For 7 crystals that contain molybdenum, the mean nearest-neighbour distance and density were calculated with PBE using VASP 6.6.1. The results are given below.

\begin{tabular}{lrr}
\hline
crystal & mean nearest-neighbour distance (Å) & density (g/cm³) \\
\hline
TaNbVMoO8 (Cmm2) & 2.012 & 6.5 \\
Nb5MoAs3C3 (P3m1) & 2.339 & 8.0 \\
ZrMoS5 (Pm) & 2.376 & 3.4 \\
PdMoGe (P-62m) & 2.513 & 9.8 \\
AlWMo (Imm2) & 2.679 & 10.8 \\
Ta2CoMo (Heusler) & 2.733 & 13.6 \\
W5Mo2 (I4/mmm) & 2.751 & 16.4 \\
\hline
\end{tabular}

W5Mo2 shows the highest density, 16.4 g/cm³, while ZrMoS5 shows the lowest density, 3.4 g/cm³. As a rule, though with exceptions, the crystals with a higher density also have a larger mean nearest-neighbour distance. The tendency does not hold for TaNbVMoO8 and ZrMoS5. Although TaNbVMoO8 has the higher density, 6.5 g/cm³ compared with 3.4 g/cm³, its mean nearest-neighbour distance of 2.012 Å is smaller than the 2.376 Å of ZrMoS5.